### Volume per atom and density of crystals of three elements

The following table contains calculated values of the volume per atom and density for 15 crystals of three elements. The calculations were carried out in MACE with MACE-MPA-0. The mean atomic mass is included for reference. It is obtained from the formula, not from the calculations.

| crystal | structure | volume per atom (Å³) | density (g/cm³) | mean atomic mass (u) |
|---|---|---|---|---|
| K3I2Br | P-3m1 | 43.28 | 2.88 | 75.2 |
| CsRbCl8 | Pc | 35.09 | 2.38 | 50.2 |
| BaTiSe3 | P4mm | 26.60 | 5.27 | 84.4 |
| Ag3AsS3 | R3c | 22.35 | 5.25 | 70.7 |
| Ga2AsP | P3m1 | 22.30 | 4.57 | 61.3 |
| LiInGe | half-Heusler | 21.53 | 5.00 | 64.8 |
| MgZn2P2 | P-3m1 | 17.90 | 4.03 | 43.4 |
| Ga8P7N | Fm-3m | 15.95 | 5.13 | 49.3 |
| NbAl6W | C2/m | 14.83 | 6.14 | 54.8 |
| ZrCoP2 | P4/nmm | 14.21 | 6.20 | 53.0 |
| WMoC | Pnc2 | 12.60 | 12.81 | 97.3 |
| Hf4C3N | R-3m | 12.31 | 12.88 | 95.5 |
| GeSn3O8 | I-42m | 11.21 | 6.87 | 46.4 |
| AlRe2B2 | Cmmm | 10.45 | 13.38 | 84.2 |
| AlGa3O6 | R32 | 9.65 | 5.72 | 33.2 |

Crystals with a higher density mostly have a smaller volume per atom. An exception is found in BaTiSe3 and MgZn2P2: BaTiSe3 has the higher density of the two (5.27 g/cm³ against 4.03 g/cm³), yet its volume per atom is larger than that of MgZn2P2 (26.60 Å³ against 17.90 Å³). Despite its larger volume per atom, BaTiSe3 is denser than MgZn2P2. The atoms of BaTiSe3 are heavier on average (84.4 u against 43.4 u), and because density equals mean atomic mass over volume per atom, this accounts for the difference. Averaged over the 3 crystals that contain aluminium, the volume per atom is 11.64 Å³, and averaged over the others, 21.28 Å³. Of the crystals listed, K3I2Br has the largest volume per atom, at 43.28 Å³, and AlGa3O6 the smallest, at 9.65 Å³.